# Crystals that contain molybdenum and their calculated volume per atom and density

For 7 crystals that contain molybdenum we calculated the volume per atom and density with PBE+SOC, using VASP, and the results are collected in the table below.

```
crystal,volume per atom (Å³),density (g/cm³)
W3Mo (Ama2),16.2,16.620
TaW2Mo (F-43m),16.4,16.337
W2Mo (I4/mmm),15.9,16.131
WMoSiC (P3m1),12.6,10.518
AgMo3 (Cu3Au type),15.9,10.328
WMoSiGe (P3m1),15.5,10.188
MoC (WC type),10.4,8.604
```

Across the table, the volume per atom ranges from 10.4 Å³ for MoC to 16.4 Å³ for TaW2Mo. On the whole, crystals with a higher density also tend to have a larger volume per atom, although the trend is not without exceptions.

A counterexample is W3Mo, whose density (16.620 g/cm³) is higher than that of TaW2Mo (16.337 g/cm³) but whose volume per atom (16.2 Å³) is smaller than the value for TaW2Mo (16.4 Å³). Since density is the mean atomic mass over the volume per atom, it can be computed directly, with a factor of 1.6605 converting u per Å³ into g/cm³. Although the density is almost identical for WMoSiC (10.518 g/cm³) and AgMo3 (10.328 g/cm³), the volume per atom is 12.6 Å³ for the former and 15.9 Å³ for the latter.